Table of density and band gap for crystals of space group P31m that contain sulfur

This entry holds the density and band gap of 16 crystals of space group P31m that contain sulfur, as calculated with PBEsol in VASP.

```
crystal          density (g/cm³)  band gap (eV)
Cd3SeS2                      5.1          0.830
Cd3Hg3TeSe2S3                6.6          0.000
Mn3Co3SO5                    6.0          0.000
Zn6Te5S                      5.6          1.061
MgCd6Hg5Te6S6                6.3          0.000
Mg3Zn3Cd4Hg2S12              4.5          1.245
Hg3SeS2                      7.7          0.000
MgCd5S6                      4.4          1.421
Hg6TeS5                      7.7          0.000
Mg3Zn6Cd3Se11S               4.8          0.902
Cd3Hg3Te2SeS3                6.6          0.000
CdHg5S6                      7.1          0.000
Cs4Au6S5                     6.4          2.232
Mg5CdS6                      2.6          2.895
Ga2InCu3Se3S3                5.1          0.000
Zn3SeS2                      4.6          1.735
```

Down the group the density increases step by step: Zn3SeS2 4.6 g/cm³, Cd3SeS2 5.1 g/cm³, Hg3SeS2 7.7 g/cm³. Crystals with a larger band gap tend to have a lower density, though not in every case. Compare Cs4Au6S5 and Mg3Zn6Cd3Se11S: band gap 2.232 eV and 0.902 eV, density 6.4 g/cm³ and 4.8 g/cm³. Here the crystal with the larger band gap has the higher density, against the trend. Averaged over the 5 crystals that contain magnesium, the density is 4.5 g/cm³. For the rest it is 6.2 g/cm³.